### Crystals that contain lanthanum: electronic permittivity and mean nearest-neighbour distance

Below you will find 9 crystals that contain lanthanum, together with their electronic permittivity and mean nearest-neighbour distance. These numbers were calculated using VASP and PBE. Bear in mind that the mean atomic mass needs no calculation of this kind, since it comes straight from the formula.

| crystal | mean atomic mass (u) | electronic relative permittivity | mean nearest-neighbour distance (Å) |
|---|---|---|---|
| La2CdP2Te (P-6m2) | 97 | 8.5 | 2.74 |
| La2Se2S (P-6m2) | 94 | 5.9 | 2.92 |
| LaLuS3 (P3m1) | 82 | 7.0 | 2.75 |
| La2BeP2Te (P-6m2) | 79 | 7.9 | 2.52 |
| LaTiTaO6 (P312) | 52 | 4.9 | 2.03 |
| KLaSn2O6 (Pmm2) | 51 | 4.7 | 2.21 |
| SrLaZnSbO6 (F-43m) | 51 | 4.8 | 2.16 |
| CaLa2TiO6 (R-3) | 46 | 5.1 | 2.10 |
| LaTaSi2O8 (I-4m2) | 42 | 4.3 | 1.75 |

Broadly speaking, where the mean atomic mass is higher, the electronic permittivity is higher as well. Compare La2Se2S with La2BeP2Te. Although La2Se2S has the higher mean atomic mass of the two (94 u and 79 u), its electronic permittivity of 5.9 is lower than the 7.9 of La2BeP2Te.